Calculated maximum shift of a host atom and outward shift of the neighbours of point defects in crystals that contain arsenic

The data cover 18 point defects in crystals that contain arsenic. Their maximum shift of a host atom and outward shift of the neighbours were computed in VASP 6.6.1 at the PBEsol level.

| crystal | crystal structure | defect | max. shift of a host atom (Å) | mean outward shift of neighbours (Å) |
|---|---|---|---|---|
| Al2GaIn2As5 | R3m | Ga-on-In antisite (site 2 of 2), cell of 30 atoms | 0.15 | −0.137 |
| Al6SbAs5 | P31m | As vacancy (site 1 of 2), cell of 35 atoms | 0.69 | −0.269 |
| In4SbAs3 | P-43m | Sb vacancy, cell of 31 atoms | 0.40 | −0.395 |
| Al2Ga6AsP7 | P3m1 | P-on-Ga antisite (site 2 of 6), cell of 48 atoms | 0.04 | 0.026 |
| AlInAs2 | P-4m2 | In-on-Al antisite, cell of 32 atoms | 0.14 | 0.140 |
| Ga2InAsP2 | Cm | As vacancy, cell of 35 atoms | 0.69 | −0.182 |
| In4AsPN2 | I-42m | P-on-As antisite, cell of 32 atoms | 0.06 | −0.058 |
| AlInSbAs | R3m | In vacancy (next to 1 As and 3 Sb), cell of 31 atoms | 0.54 | −0.493 |
| Ga3In2As4P | R3m | Ga vacancy (site 1 of 3), cell of 29 atoms | 0.31 | −0.241 |
| Ga2InAs2N | P3m1 | In-on-Ga antisite (next to 4 As), cell of 24 atoms | 0.17 | 0.120 |
| GaInAs2 | R3m | As vacancy (next to 3 Ga and 1 In), cell of 27 atoms | 1.06 | −0.154 |
| GaIn3As3P | Pmm2 | In-on-Ga antisite, cell of 32 atoms | 0.14 | 0.140 |
| AlIn4As4P | Cm | Al-on-In antisite (site 2 of 4), cell of 30 atoms | 0.14 | −0.139 |
| BaNiRuAs2 | I-4m2 | Ba vacancy, cell of 24 atoms | 0.17 | 0.005 |
| Mg2SiSnAs4 | C2 | Si-on-Sn antisite, −3% biaxial strain in the (110) plane, cell of 32 atoms | 0.25 | −0.225 |
| InAs | wurtzite | In vacancy, cell of 35 atoms | 0.44 | −0.335 |
| Ga3In3As5P | Pmm2 | As vacancy (site 1 of 3), cell of 23 atoms | 0.70 | −0.227 |
| KNaMg2As2 | P4mm | Na-on-Mg antisite, cell of 24 atoms | 0.14 | 0.115 |

In most cases, the crystal with the larger outward shift of the neighbours has the smaller maximum shift of a host atom. Some pairs break this pattern. Against the trend, the maximum shift of a host atom of the As vacancy in GaInAs2 is larger than that of the Sb vacancy in In4SbAs3, at 1.06 Å against 0.40 Å. This holds although the outward shift of the neighbours of the As vacancy in GaInAs2 is larger, at −0.154 Å against −0.395 Å.